The table lists the band gap and layer spacing of 6 sheets that contain molybdenum. All values were calculated with LDA in Quantum ESPRESSO.

```
crystal                           form  band gap (eV)  layer spacing (Å)
MoTe2                         3 layers            0.7              6.874
MoTeSe         turned 180°, Se over Mo            0.7              6.613
MoTeS                         3 layers            0.0              6.493
MoSe2    turned 180°, Se over a hollow            1.2              6.484
MoSeS                         3 layers            0.3              6.196
MoS2                          3 layers            0.9              6.029
```

Knowing the band gap of a crystal here does not help predict its layer spacing.